Below are the mean nearest-neighbour distance and band gap of 16 crystals of space group R3m. These were computed, not measured. We used LDA as run in SIESTA 5.4.2.

| crystal | mean nearest-neighbour distance (Å) | band gap (eV) |
|---|---|---|
| Mg5Se2S3 | 2.4654 | 2.7 |
| PbZrO3 | 2.1072 | 2.9 |
| Zn2AsBr | 2.4173 | 0.0 |
| Cd5Se2S3 | 2.5295 | 0.7 |
| Hf2Si3GeC4 | 1.9897 | 0.0 |
| Si6GeSn | 2.3937 | 0.2 |
| HfTiN2 | 1.9976 | 0.0 |
| Zn3CdHgS5 | 2.3538 | 0.9 |
| Bi3Sb5 | 2.9561 | 0.0 |
| VGaGe2 | 2.6749 | 0.0 |
| GaAlSb2 | 2.6384 | 0.4 |
| Mg2PBr | 2.4896 | 0.3 |
| Ga4InAs2P3 | 2.3799 | 0.8 |
| MgZn2In2O6 | 1.9887 | 0.6 |
| NiSnSb2 | 2.5329 | 0.0 |
| AlGa4As3N2 | 2.1634 | 0.0 |

In these crystals, the band gap did not follow the mean nearest-neighbour distance in any clear way. The mean nearest-neighbour distance was almost equal for Mg5Se2S3 (2.4654 Å) and Mg2PBr (2.4896 Å). The band gap was not: 2.7 eV and 0.3 eV.